MACE-MPA-0 calculations in MACE 0.3.16 gave the minimum optical phonon frequency, Debye temperature and lattice parameter a listed here for 10 crystals of space group Pmm2 that contain carbon.

\begin{tabular}{lrrr}
\hline
crystal & min. optical phonon at Γ (cm⁻¹) & elastic Debye temperature (K) & a (Å) \\
\hline
NbCrSiC & 120 & 463.6 & 2.647 \\
VWCN & 146 & 529.8 & 2.764 \\
VWC2 & 175 & 642.7 & 2.770 \\
TiWC2 & 161 & 557.1 & 2.781 \\
Ta2SiC & 75 & 292.5 & 2.848 \\
NbCrW2C4 & 133 & 553.2 & 2.886 \\
TaNbC2 & 85 & 426.1 & 2.889 \\
NbW2MoC4 & 138 & 579.7 & 2.915 \\
HfNbW2C4 & 109 & 459.0 & 2.984 \\
Hf2Ti2CN3 & 116 & 620.8 & 3.143 \\
\hline
\end{tabular}

The Debye temperature is highest for VWC2, at 642.7 K, and lowest for Ta2SiC, at 292.5 K. In most pairs of crystals, the one with the higher Debye temperature also has the higher minimum optical phonon frequency. Compare Hf2Ti2CN3 and VWCN: the Debye temperature is 620.8 K against 529.8 K, so higher for Hf2Ti2CN3, but the minimum optical phonon frequency of Hf2Ti2CN3, 116 cm⁻¹, is lower than the 146 cm⁻¹ of VWCN. The 6 crystals that contain tungsten have a mean Debye temperature of 553.6 K, the others one of 450.8 K.